### Table: density of states near the Fermi level, change in volume per atom and distance to the site's neighbours for point defects in crystals that contain selenium

We look at 9 point defects in crystals that contain selenium in this table. The columns hold the density of states near the Fermi level, change in volume per atom and distance to the site's neighbours. Every value was calculated with VASP using PBE+D3(BJ).

```json
[
  {"crystal": "Ta2W2TeSe7", "crystal structure": "P3m1", "defect": "Br-doped, cell of 36 atoms", "DOS within 0.4 eV of the Fermi level (states/eV per atom)": 0.43, "change in volume (%)": -0.6, "mean distance to neighbours (Å)": 2.6313},
  {"crystal": "ZrTiSe2S2", "crystal structure": "P-3m1", "defect": "25% P", "DOS within 0.4 eV of the Fermi level (states/eV per atom)": 0.30, "change in volume (%)": -2.8, "mean distance to neighbours (Å)": 2.4679},
  {"crystal": "NbWTe2Se2", "crystal structure": "P-6m2", "defect": "In-doped, cell of 24 atoms", "DOS within 0.4 eV of the Fermi level (states/eV per atom)": 0.63, "change in volume (%)": 2.2, "mean distance to neighbours (Å)": 2.9282},
  {"crystal": "NbWSe2S2", "crystal structure": "P3m1", "defect": "25% Sb", "DOS within 0.4 eV of the Fermi level (states/eV per atom)": 0.34, "change in volume (%)": 1.1, "mean distance to neighbours (Å)": 2.9970},
  {"crystal": "TiPt2Se4S2", "crystal structure": "P3m1", "defect": "25% As", "DOS within 0.4 eV of the Fermi level (states/eV per atom)": 0.45, "change in volume (%)": -2.0, "mean distance to neighbours (Å)": 2.4762},
  {"crystal": "NbMo3Se8", "crystal structure": "P-6m2", "defect": "Ta-doped, cell of 48 atoms", "DOS within 0.4 eV of the Fermi level (states/eV per atom)": 0.22, "change in volume (%)": 0.1, "mean distance to neighbours (Å)": 2.5705},
  {"crystal": "Hf2Te2SeS", "crystal structure": "P3m1", "defect": "N-doped, cell of 24 atoms", "DOS within 0.4 eV of the Fermi level (states/eV per atom)": 0.22, "change in volume (%)": -1.9, "mean distance to neighbours (Å)": 2.0661},
  {"crystal": "Sn2TeSeS2", "crystal structure": "P3m1", "defect": "12.5% As", "DOS within 0.4 eV of the Fermi level (states/eV per atom)": 0.33, "change in volume (%)": -1.2, "mean distance to neighbours (Å)": 2.6942},
  {"crystal": "Hf2Te3Se", "crystal structure": "P3m1", "defect": "Cl-doped, cell of 24 atoms", "DOS within 0.4 eV of the Fermi level (states/eV per atom)": 0.47, "change in volume (%)": -0.4, "mean distance to neighbours (Å)": 2.7196}
]
```

In this set, In-doped NbWTe2Se2 has the largest change in volume per atom: 2.2 %. ZrTiSe2S2 with 25% P lies at the other end, with -2.8 %. The distance to the site's neighbours and the change in volume per atom tend to rise together in this table. A crystal with a larger distance to the site's neighbours will most often have a larger change in volume per atom. A few may break the pattern.

Here is a case that breaks the rule. Sn2TeSeS2 with 12.5% As has a distance to the site's neighbours of 2.6942 Å, Ta-doped NbMo3Se8 one of 2.5705 Å. So the distance to the site's neighbours is larger for Sn2TeSeS2 with 12.5% As. Its change in volume per atom is -1.2 %, though, and that is smaller than 0.1 % for Ta-doped NbMo3Se8. Compare two groups. Group one: the 3 crystals that contain niobium, with a mean change in volume per atom of 1.1 %. Group two: the rest, with -1.5 %.